For 11 point defects in crystals that contain zinc, the defect formation energy and outward shift of the neighbours were computed at the PBEsol level with GPAW. The values are given in the table.

```
crystal    crystal structure                                                                 defect  defect formation energy (eV)  mean outward shift of neighbours (Å)
ZnSnTeC                  R3m                                    Te-on-Zn antisite, cell of 28 atoms                          2.73                                 0.805
ZnAl4CdO8                 Cm                             Al vacancy (site 2 of 4), cell of 27 atoms                         10.75                                 0.243
ZnCdSeS                 P3m1                                     Cd-on-S antisite, cell of 36 atoms                          3.93                                 0.070
ZnCdO2                P4/mmm                                           Cd vacancy, cell of 31 atoms                          3.33                                 0.051
ZnGeP2                 I-42d                                            P vacancy, cell of 31 atoms                          2.12                                 0.030
ZnSiN2                   R3m                             N vacancy (next to 1 Si), cell of 27 atoms                          1.86                                -0.005
NaZn13                 Fm-3c                            Zn vacancy (10-fold site), cell of 27 atoms                          1.08                                -0.066
ZnTe                  P6_3mc                      Zn-on-Te antisite (site 1 of 2), cell of 32 atoms                          4.05                                -0.068
ZnS                     Imm2  S vacancy, +0.75% biaxial strain in the (110) plane, cell of 31 atoms                          2.18                                -0.221
Zn5Se2S3                 R3m                              S vacancy (site 3 of 3), cell of 29 atoms                          3.72                                -0.243
MgZn2S3                I-4m2                             S vacancy (next to 4 Zn), cell of 29 atoms                          3.82                                -0.252
```

We found no systematic connection between the outward shift of the neighbours and the defect formation energy here. The defect formation energy ranged from 1.08 eV for the Zn vacancy in NaZn13 to 10.75 eV for the Al vacancy in ZnAl4CdO8.